Computed change in volume per atom and density of states near the Fermi level of selected point defects in crystals that contain zirconium

Table contents: change in volume per atom and density of states near the Fermi level of 8 point defects in crystals that contain zirconium, from r2SCAN calculations performed with VASP.

| crystal | crystal structure | defect | change in volume (%) | DOS within 0.4 eV of the Fermi level (states/eV per atom) |
|---|---|---|---|---|
| Zr5Hf3N8 | P-6m2 | 16.7% Ti | -0.98 | 0.25 |
| Zr2HfCN2 | P3m1 | 12.5% S | 3.89 | 0.26 |
| Zr3Hf5N8 | P2/m | 6.25% C | 0.54 | 0.28 |
| Zr3HfN4 | Cmmm | Nb-doped, cell of 32 atoms | -0.40 | 0.32 |
| Zr2HfN3 | P-3m1 | Ta-doped, cell of 24 atoms | -1.12 | 0.33 |
| ZrN | rock salt | 6.25% V | -1.45 | 0.34 |
| ZrHf2TiSi8 | C222 | 6.25% Al | 1.01 | 0.36 |
| ZrHfTi2Si4 | Pm | 25% In | 8.75 | 0.47 |

Density of states near the Fermi level varies independently of change in volume per atom across the listed crystals, as far as the table shows. The density of states near the Fermi level of ZrHfTi2Si4 with 25% In, 0.47 states/eV per atom, is the maximum of the set. The minimum, 0.25 states/eV per atom, belongs to Zr5Hf3N8 with 16.7% Ti.